The entries of the following table give the substitution energy and change in volume per atom of 11 point defects in crystals that contain molybdenum, as computed with SevenNet-0 in SevenNet 0.13.0.

| crystal | crystal structure | defect | substitution energy (eV) | change in volume (%) |
|---|---|---|---|---|
| WMoC | I-4m2 | Si-doped, cell of 30 atoms | 2.69 | 1.9 |
| MoSiGe | I4mm | Pb-doped, cell of 27 atoms | 2.43 | 2.1 |
| NbCo6Mo | P-6m2 | Au-doped, cell of 24 atoms | 1.09 | 3.1 |
| Al10WMo | P312 | Cd-doped, cell of 36 atoms | 1.09 | 1.2 |
| Mo3Sb7 | Im-3m | Pb-doped, cell of 40 atoms | 0.66 | 0.8 |
| Ir3Mo | P6_3/mmc | Ni-doped, cell of 24 atoms | 0.51 | −0.9 |
| W2MoSi6 | C222 | V-doped, cell of 36 atoms | −0.01 | −0.3 |
| Nb2MoN3 | P-6m2 | V-doped, cell of 24 atoms | −0.01 | −1.3 |
| WMoSi2Ge2 | Cmmm | Ga-doped, cell of 36 atoms | −0.12 | 0.0 |
| Al5CuWMo | P4/mmm | Co-doped, cell of 32 atoms | −0.17 | −0.5 |
| MoN | P6_3/mmc | Nb-doped, cell of 32 atoms | −0.86 | 0.4 |

Among all entries, the largest change in volume per atom is found for Au-doped NbCo6Mo and the smallest change in volume per atom for V-doped Nb2MoN3, with values of 3.1 % and −1.3 % respectively. The change in volume per atom and the substitution energy broadly rise together. Where the change in volume per atom is larger, the substitution energy is usually higher too. Comparing Nb-doped MoN with Ni-doped Ir3Mo shows a departure from the tendency: Nb-doped MoN has the larger change in volume per atom (0.4 % versus −0.9 %) but the lower substitution energy (−0.86 eV versus 0.51 eV). Another such case concerns Au-doped NbCo6Mo and Si-doped WMoC. Of the two, Au-doped NbCo6Mo has the larger change in volume per atom, 3.1 % as opposed to 1.9 %. Even so, its substitution energy is lower, with 1.09 eV for Au-doped NbCo6Mo and 2.69 eV for Si-doped WMoC.